# Calculated band gaps of crystals of space group I-42m

For 10 crystals of space group I-42m, band gaps were computed at the r2SCAN level using VASP 6.6.1 and are summarized in the table. The calculations used structures relaxed at the PBEsol level. The mean atomic mass column is obtained from composition alone, not from the calculations.

```
crystal     mean atomic mass (u)  band gap (eV)
HfAl2PbO6                   53.6           2.76
LiScZr2O6                   33.0           3.56
KScZr2O6                    36.2           3.59
VAu4O4                     100.3           0.00
Na2CdSnTe4                  98.4           0.54
NaScZr2O6                   34.6           3.57
Ba6VSiO10                   59.1           0.47
CdCu2SiTe4                  97.2           0.73
ZrZnAg2Se4                  86.0           1.23
LaSc2BiO6                   53.4           2.62
```

- The band gap of KScZr2O6, 3.59 eV, is the maximum of the set. The minimum, 0.00 eV, belongs to VAu4O4.
- Crystals with a larger band gap tend to have a lower mean atomic mass.
- KScZr2O6 deviates from this trend: its band gap (3.59 eV) exceeds that of LiScZr2O6 (3.56 eV), yet its mean atomic mass (36.2 u) is higher than that of LiScZr2O6 (33.0 u).
- For the subset of 4 crystals that contain scandium, the mean band gap is 3.33 eV. For the remaining crystals it is 0.95 eV.
- For LiScZr2O6 3.56 eV, NaScZr2O6 3.57 eV, KScZr2O6 3.59 eV, where a single element is replaced by its heavier homologue, the band gap rises at every step.